# Crystals that contain nitrogen and their calculated volume per atom and effective electron mass

Listed here are 11 crystals that contain nitrogen with their volume per atom and effective electron mass, calculated at the LDA level using SIESTA. I obtained the mean atomic mass from the formula, not from the calculations.

```
crystal            volume per atom (Å³)  electron mass (mₑ)  mean atomic mass (u)
Y2Sc4AlInN8 (P-1)                 11.63               0.315                 38.22
ZrNCl (R-3m)                      16.57               0.859                 46.89
In3BN4 (P3m1)                     12.99               0.066                 51.41
Hf2BrN2Cl (R3m)                   16.74               0.956                 83.39
ZnCN2 (R-3m)                      10.18               0.724                 26.35
AlGaIn2N4 (R3m)                   12.93               0.095                 47.80
Al2Ga2InN5 (Cm)                   11.46               0.217                 37.83
Al4GaN5 (R3m)                     10.42               0.379                 24.77
Sc2AlInN4 (P-4m2)                 13.22               0.343                 35.97
Mg4SiGe2SnN8 (P1)                 11.89               0.267                 31.33
Al3BN4 (Cmc2_1)                    8.98               0.561                 18.47
```

No clear trend links the effective electron masses in the table to the mean atomic masses. At 0.956 mₑ, the effective electron mass of Hf2BrN2Cl is the largest in the set. The smallest effective electron mass belongs to In3BN4, with 0.066 mₑ.